Computed elastic constant C44, elastic constant C11 and mean nearest-neighbour distance of crystals of three elements

Here are 15 crystals of three elements with their elastic constant C44, elastic constant C11 and mean nearest-neighbour distance, calculated with MACE-MPA-0 using MACE.

| crystal | structure | C44 (GPa) | C11 (GPa) | mean nearest-neighbour distance (Å) |
|---|---|---|---|---|
| Nb5SiC6 | P31m | 76.4 | 307.7 | 2.04 |
| La2CoO4 | I4/mmm | 56.7 | 201.2 | 2.14 |
| MnSnSe3 | R3 | 11.4 | 65.7 | 2.67 |
| Al2GaCo2 | P3m1 | 64.8 | 212.6 | 2.43 |
| Ta2Co7Mo4 | R3m | 77.7 | 343.4 | 2.49 |
| LiAsO2 | R-3m | 22.4 | 124.1 | 2.21 |
| Ta2NbCo9 | P4/mmm | 149.4 | 339.4 | 2.58 |
| AlAgS2 | I-42d | 25.4 | 77.2 | 2.36 |
| Sc3InO | Pm-3m | 73.6 | 153.5 | 2.42 |
| ZnCd2Se3 | P3m1 | 12.9 | 67.4 | 2.59 |
| WMoB2 | I-4m2 | 246.8 | 657.4 | 2.10 |
| In2Ni2Au | P3m1 | 37.2 | 148.0 | 2.61 |
| Pd4SiGe3 | I4mm | 44.2 | 172.9 | 2.54 |
| Ti4Al6Co7 | Im-3m | 74.2 | 205.5 | 2.48 |
| Hf4VC5 | I4/mmm | 154.8 | 520.6 | 2.21 |

Where the elastic constant C11 is higher, the elastic constant C44 tends to be higher too. La2CoO4 doesn't follow this. Its elastic constant C11 is higher than that of Sc3InO (201.2 GPa against 153.5 GPa), yet its elastic constant C44, 56.7 GPa, is lower than the 73.6 GPa of Sc3InO. WMoB2 has the highest elastic constant C11 in the table, at 657.4 GPa, and MnSnSe3 the lowest, at 65.7 GPa.